Listed here are 8 sheets that contain selenium together with their minimum direct gap, electron affinity and ionisation energy. The values come from HSE06 calculations run in VASP. The structures used here come from an earlier relaxation with PBE+D3(BJ).

| crystal | form | minimum direct gap (eV) | electron affinity (eV) | ionisation energy (eV) |
|---|---|---|---|---|
| ZrSe2 | 3 layers | 1.797 | 5.08 | 6.0 |
| Bi2Se3 | parallel, Se over Se | 1.277 | 4.87 | 6.0 |
| Hf3SeS5 | single layer | 2.603 | 4.86 | 6.7 |
| Bi4Te3Se3 | 2 layers | 0.926 | 4.65 | 5.5 |
| Bi2Te2Se | 3 layers | 0.667 | 4.55 | 5.2 |
| BiSb3Te2Se4 | single layer | 1.511 | 4.53 | 5.8 |
| Sb2TeSeS | 2 layers | 0.815 | 4.45 | 5.1 |
| MoSe2 | 5 layers | 2.045 | 3.99 | 5.3 |

Among these crystals, ZrSe2 has the largest electron affinity (5.08 eV) and MoSe2 the smallest (3.99 eV). Crystals with a higher ionisation energy tend to have a larger electron affinity as well. One exception is Hf3SeS5. Its ionisation energy of 6.7 eV is higher than the 6.0 eV of ZrSe2, but its electron affinity, 4.86 eV, is smaller than that of ZrSe2, 5.08 eV.